## Calculated electron affinity, surface energy, ionisation energy and mean nearest-neighbour distance of films that contain selenium

This table gives calculated electron affinity, surface energy, ionisation energy and mean nearest-neighbour distance for 8 films that contain selenium. The method is r2SCAN, and the program is GPAW.

| crystal | crystal structure | film | electron affinity (eV) | surface energy (J/m²) | ionisation energy (eV) | mean nearest-neighbour distance (Å) |
|---|---|---|---|---|---|---|
| CaSe(110) | rock salt | 6.2 Å | 2.56 | 0.961 | 4.2 | 2.9200 |
| SnSe(001) | rock salt | 9.0 Å | 3.74 | 0.256 | 4.2 | 2.8954 |
| HfSe(11-20) | WC type | 7.0 Å | 3.43 | 1.526 | 3.6 | 2.6399 |
| Cd2TeSe(100) | P4/nmm | 8.3 Å | 3.76 | 0.114 | 5.1 | 2.6364 |
| MgSe(11-20) | wurtzite | 10.5 Å | 3.02 | 0.511 | 6.5 | 2.5284 |
| InCuSe2(110) | I-42d | 6.1 Å | 4.39 | 0.402 | 5.3 | 2.4172 |
| ZnSe(10-10) | wurtzite | 13.8 Å | 3.74 | 0.380 | 5.9 | 2.4058 |
| LiGaSe2(110) | I-42d | 10.4 Å | 3.47 | 0.463 | 6.3 | 2.4055 |

Of all entries, MgSe(11-20) shows the highest ionisation energy and HfSe(11-20) the lowest ionisation energy. Crystals with a higher ionisation energy mostly have a smaller mean nearest-neighbour distance. Compare MgSe(11-20) with ZnSe(10-10): a higher ionisation energy for MgSe(11-20) (6.5 eV against 5.9 eV) comes with a larger mean nearest-neighbour distance (2.5284 Å against 2.4058 Å).